### Calculated density and volume per atom for crystals of space group Fm-3m that contain tungsten

This table holds calculated density and volume per atom for 6 crystals of space group Fm-3m that contain tungsten. The calculations used PET-OMat-S and were run in UPET. Mean atomic masses are taken from the formulas and are not calculated results.

```
crystal   mean atomic mass (u)  density (g/cm³)  volume per atom (Å³)
Sr2PdWO6                  56.1              6.8                 13.73
Ba2CuWO6                  61.8              7.4                 13.87
Co7W                      74.5             10.9                 11.32
Tl2WCl6                   89.5              5.2                 28.69
VW3                      150.6             16.2                 15.47
InW3                     166.6             16.1                 17.16
```

Crystals with a higher mean atomic mass mostly have a larger volume per atom as well. The tendency does not hold for Co7W and Sr2PdWO6. With 74.5 u against 56.1 u, Co7W has the higher mean atomic mass, but its volume per atom, 11.32 Å³, is smaller than that of Sr2PdWO6, 13.73 Å³. The largest volume per atom in the table belongs to Tl2WCl6 (28.69 Å³), the smallest to Co7W (11.32 Å³).